Calculations with PBE, performed in VASP, provide the transverse speed of sound, shear modulus and mean nearest-neighbour distance of 6 crystals of space group Pmmm that contain silicon, which are shown in the table. It should be kept in mind that such calculations do not establish whether each of these crystals can be synthesized. Some are known only as theoretical structures.

| crystal | transverse speed of sound (km/s) | shear modulus (GPa) | mean nearest-neighbour distance (Å) |
|---|---|---|---|
| HfSi2GeO8 | 4.596 | 130.21 | 1.86 |
| SiGeSn2O8 | 4.060 | 98.11 | 1.90 |
| TiVSi2 | 3.498 | 57.11 | 2.55 |
| ZrTaSi2 | 2.876 | 66.50 | 2.67 |
| HfVSi2 | 2.703 | 56.58 | 2.63 |
| HfWSiGe | 2.462 | 70.35 | 2.66 |

In general, the transverse speed of sound is lower where the mean nearest-neighbour distance is larger, with some exceptions. Not every pair follows this rule. With 2.67 Å against 2.63 Å, ZrTaSi2 has a larger mean nearest-neighbour distance than HfVSi2, but its transverse speed of sound is higher: 2.876 km/s compared with 2.703 km/s.